# Calculated band gap, surface energy and electron affinity of films that contain tantalum

So far, 13 films that contain tantalum have been calculated with PBEsol in SIESTA, and their band gap, surface energy and electron affinity are listed in the table.

```
crystal           crystal structure    film  band gap (eV)  surface energy (J/m²)  electron affinity (eV)
NaTaO3(001)                    Pnma   5.5 Å           3.46                    1.1                    2.50
LaTaO4(010)                    C2/c  11.4 Å           3.80                    1.3                    2.82
ScTaO4(001)                    P2/c  10.1 Å           3.29                    1.5                    3.25
Na2TaNbO6(11-20)                R-3  11.0 Å           2.68                    1.1                    3.61
TaAlO4(001)                    P2/c   7.3 Å           2.92                    1.8                    3.66
YTaO4(100)                     P2_1  10.2 Å           2.91                    1.3                    3.79
Li2TaNbO6(010)                 Amm2   6.6 Å           3.90                    0.2                    3.85
TaAgO3(11-20)                  R-3c  11.0 Å           1.91                    1.0                    3.88
Ta2O5(001)                     C2/m  13.8 Å           1.95                    1.0                    4.33
MgTa2O6(100)               P4_2/mnm   9.5 Å           3.21                    1.3                    4.78
TaCuS3(001)                    Pnma  11.7 Å           0.40                    0.3                    5.22
TaAgS3(001)                    Pnma   6.1 Å           0.49                    0.2                    5.24
TaSeN(010)                   P2_1/c   5.7 Å           0.49                    1.0                    5.52
```

In general, the band gap is smaller where the electron affinity is larger, with some exceptions. The trend does not hold for Li2TaNbO6(010) and ScTaO4(001). Although Li2TaNbO6(010) has the larger electron affinity (3.85 eV against 3.25 eV), its band gap is larger: 3.90 eV against 3.29 eV. Similar electron affinities do not mean similar band gaps, as Li2TaNbO6(010) and TaAgO3(11-20) show with 3.85 eV and 3.88 eV against 3.90 eV and 1.91 eV.